Listed below are the density, volume per atom, net spin moment per atom and formation energy of 6 crystals of space group P-3m1 that contain nitrogen, as calculated in VASP with PBE.

```
crystal   density (g/cm³)  volume per atom (Å³)  net moment per atom (μB)  formation energy (eV/atom)
Hf4Cr2BN             11.1                 15.80                       0.5                      −0.268
HfCrN2               10.1                 10.66                       0.6                      −0.873
ZrHfVN3               9.2                 10.88                       0.1                      −1.461
Ti2CrWN4              8.4                  9.63                       0.3                      −0.914
CrMoN2                8.0                  9.18                       0.0                      −0.437
Cr2CN                 5.5                  9.74                       0.2                      −0.165
```

Crystals with a higher density tend to have a larger volume per atom as well, although the relation is not strict. HfCrN2 departs from this tendency: its density is higher than that of ZrHfVN3 (10.1 g/cm³ against 9.2 g/cm³), yet its volume per atom is smaller (10.66 Å³ against 10.88 Å³).

The relation used throughout is that density equals mean atomic mass over volume per atom. Expressed in u and Å³, this ratio is converted to g/cm³ by a factor of 1.6605. Among these crystals, the density is highest for Hf4Cr2BN (11.1 g/cm³) and lowest for Cr2CN (5.5 g/cm³). It should be borne in mind that these calculations cannot show whether every crystal considered here can be made. Some are known only as hypothetical structures.